### Change in volume per atom and gap between filled and empty levels in point defects in crystals that contain nitrogen

We use the unnamed code to calculate, with r2SCAN+rVV10, the change in volume per atom and gap between filled and empty levels of 8 point defects in crystals that contain nitrogen. The table collects the results.

```
crystal     crystal structure                      defect  change in volume (%)  gap between filled and empty levels (eV)
Al2In3N5                  R3m  Sn-doped, cell of 40 atoms                 0.358                                      0.00
ScAl2In3N6               P31m  Mg-doped, cell of 36 atoms                -1.119                                      0.00
Ga6P5N                     Cm  Sn-doped, cell of 36 atoms                 1.502                                      0.00
CuCSN                     R3m   B-doped, cell of 52 atoms                -0.265                                      0.00
Ge3N4                  P6_3/m                    4.17% Ni                 0.310                                      0.27
ZnGaNO                 Pca2_1   P-doped, cell of 32 atoms                 3.865                                      1.51
SiN2                     Pa-3  Ti-doped, cell of 48 atoms                 1.947                                      2.20
ZnCN2                   I-42d  As-doped, cell of 32 atoms                 5.349                                      3.00
```

Crystals with a larger change in volume per atom mostly have a larger gap between filled and empty levels as well. The tendency fails for Sn-doped Ga6P5N against Ge3N4 with 4.17% Ni: the change in volume per atom of Sn-doped Ga6P5N is larger (1.502 % versus 0.310 %), and still its gap between filled and empty levels is smaller (0.00 eV versus 0.27 eV).